Computed volume per atom, density and formation energy for a set of crystals that contain molybdenum

The following table gives 8 crystals that contain molybdenum together with their volume per atom, density and formation energy, as obtained from PBEsol calculations run in VASP 6.6.1. The mean atomic mass was not obtained from the calculations but simply worked out from each formula.

| crystal | structure | volume per atom (Å³) | mean atomic mass (u) | density (g/cm³) | formation energy (eV/atom) |
|---|---|---|---|---|---|
| TaWMo2 | Heusler | 15.9 | 139 | 14.54 | -0.14 |
| ScHfVW2Mo | Cm | 17.3 | 123 | 11.82 | -0.04 |
| WMoSi2Ge2 | Cm | 14.1 | 80 | 9.44 | -0.30 |
| TaCr2MoN4 | Pmm2 | 9.1 | 55 | 9.93 | -0.78 |
| ZrNb2Mo3N6 | P3m1 | 10.4 | 54 | 8.63 | -0.96 |
| Co3MoSi3Ge | R3 | 12.0 | 54 | 7.41 | -0.43 |
| W3MoO12 | Pmmm | 13.8 | 52 | 6.33 | -2.13 |
| V2MoS6 | P4_2/mnm | 17.2 | 43 | 4.19 | -0.75 |

The mean atomic mass follows the formation energy fairly well here. In most pairs of crystals, the one with the higher formation energy also has the higher mean atomic mass. One exception is worth pointing out: V2MoS6 has a higher formation energy than ZrNb2Mo3N6 (-0.75 eV/atom against -0.96 eV/atom), but its mean atomic mass is lower, 43 u compared with 54 u. At one end of the range is ScHfVW2Mo, whose formation energy is highest in the table at -0.04 eV/atom, and at the other end is W3MoO12, whose formation energy is lowest, at -2.13 eV/atom.